# Crystals that contain chlorine, computed Poisson's ratio, elastic constant C33 and elastic constant C12

For 8 crystals that contain chlorine, Poisson's ratio, elastic constant C33 and elastic constant C12 were calculated with SevenNet-0+D3(BJ), using SevenNet. The results are tabulated below.

```json
[
  {"crystal": "ZnCl2 (P4_2/nmc)", "Poisson's ratio": 0.2862, "C33 (GPa)": 16.9, "C12 (GPa)": 1.05},
  {"crystal": "Sc2Br3Cl3 (R3)", "Poisson's ratio": 0.2455, "C33 (GPa)": 17.1, "C12 (GPa)": 10.77},
  {"crystal": "Li3Cl2F (I4/mmm)", "Poisson's ratio": 0.2098, "C33 (GPa)": 49.1, "C12 (GPa)": 14.87},
  {"crystal": "MgCl2 (CdI2 type)", "Poisson's ratio": 0.2493, "C33 (GPa)": 21.6, "C12 (GPa)": 16.53},
  {"crystal": "CdCl2 (CdI2 type)", "Poisson's ratio": 0.2972, "C33 (GPa)": 18.8, "C12 (GPa)": 18.89},
  {"crystal": "LuTlAsCl (R3m)", "Poisson's ratio": 0.3283, "C33 (GPa)": 49.9, "C12 (GPa)": 25.70},
  {"crystal": "NbSbN2Cl2 (R3m)", "Poisson's ratio": 0.4020, "C33 (GPa)": 49.0, "C12 (GPa)": 59.31},
  {"crystal": "Ca3Ga2Cl2O5 (I4/mmm)", "Poisson's ratio": 0.3036, "C33 (GPa)": 84.7, "C12 (GPa)": 122.19}
]
```

Of all entries, NbSbN2Cl2 shows the highest Poisson's ratio (0.4020) and Li3Cl2F the lowest (0.2098). A higher elastic constant C12 generally goes with a higher Poisson's ratio, though not in every case. Compare Li3Cl2F and ZnCl2: elastic constant C12 is 14.87 GPa and 1.05 GPa, Poisson's ratio is 0.2098 and 0.2862. So Li3Cl2F has the higher elastic constant C12 but the lower Poisson's ratio.